For 8 crystals of space group R-3m, the elastic constant C33 and maximum zone-centre phonon frequency without LO shift were calculated with PET-OMAD-S in UPET and are given in the table.

```
crystal   C33 (GPa)  max. phonon at Γ, no LO shift (cm⁻¹)
TaNbCN       466.38                                 707.3
ScGaN2       412.87                                 627.0
Al2Cu5Pt     288.74                                 290.5
TiCu         221.80                                 234.0
MgAg         144.50                                 232.6
Ni3Pb2O2      86.52                                 516.7
MgHfBi2       79.36                                 175.1
K4CdBi2       23.78                                 194.8
```

Crystals with a higher elastic constant C33 mostly have a higher maximum zone-centre phonon frequency without LO shift as well. An exception: TiCu, with elastic constant C33 221.80 GPa, has a maximum zone-centre phonon frequency without LO shift of 234.0 cm⁻¹, while Ni3Pb2O2, with elastic constant C33 86.52 GPa, has 516.7 cm⁻¹. So TiCu has the higher elastic constant C33, but its maximum zone-centre phonon frequency without LO shift is lower. Maximum zone-centre phonon frequency without LO shift ranges from 175.1 cm⁻¹ for MgHfBi2 to 707.3 cm⁻¹ for TaNbCN.